# Distance to the site's neighbours, change in volume per atom and substitution energy of cadmium-doped crystals

In the following table, 8 cadmium-doped crystals are compared by their distance to the site's neighbours, change in volume per atom and substitution energy. These values come from calculations with r2SCAN in the unnamed plane-wave code.

\begin{tabular}{lrrrrr}
\hline
crystal & crystal structure & defect & mean distance to neighbours (Å) & change in volume (\%) & substitution energy (eV) \\
\hline
AlAgO2 & Pna2\_1 & Cd-doped, cell of 32 atoms & 2.15 & 2.680 & 7.281 \\
Sc2GaN3 & Cmc2\_1 & Cd-doped, cell of 36 atoms & 2.33 & 1.172 & 6.013 \\
Ga2S3 & Cc & Cd-doped, cell of 30 atoms & 2.51 & 1.541 & 1.436 \\
NbAl3 & I4/mmm & Cd-doped, cell of 36 atoms & 2.86 & 0.992 & 1.278 \\
Zn3N2 & Ia-3 & Cd-doped, cell of 40 atoms & 2.28 & 1.673 & 1.110 \\
ZrZn2 & cubic Laves & Cd-doped, cell of 24 atoms & 2.67 & 1.823 & 0.609 \\
In3Pd2 & P-3m1 & Cd-doped, cell of 30 atoms & 2.79 & -0.014 & 0.215 \\
GaInTe2 & R-3m & Cd-doped, cell of 52 atoms & 3.04 & -0.248 & -0.081 \\
\hline
\end{tabular}

The distance to the site's neighbours and the change in volume per atom tend to move in opposite directions, so a larger distance to the site's neighbours usually comes with a smaller change in volume per atom. Cd-doped ZrZn2 departs from this tendency: its distance to the site's neighbours is larger than that of Cd-doped Sc2GaN3 (2.67 Å against 2.33 Å), yet its change in volume per atom is larger (1.823 % against 1.172 %). Looking at the change in volume per atom, the two ends of the range are Cd-doped AlAgO2 with 2.680 % and Cd-doped GaInTe2 with −0.248 %. Here the defects carry no charge, and the energies assume that atoms are exchanged with the pure elements.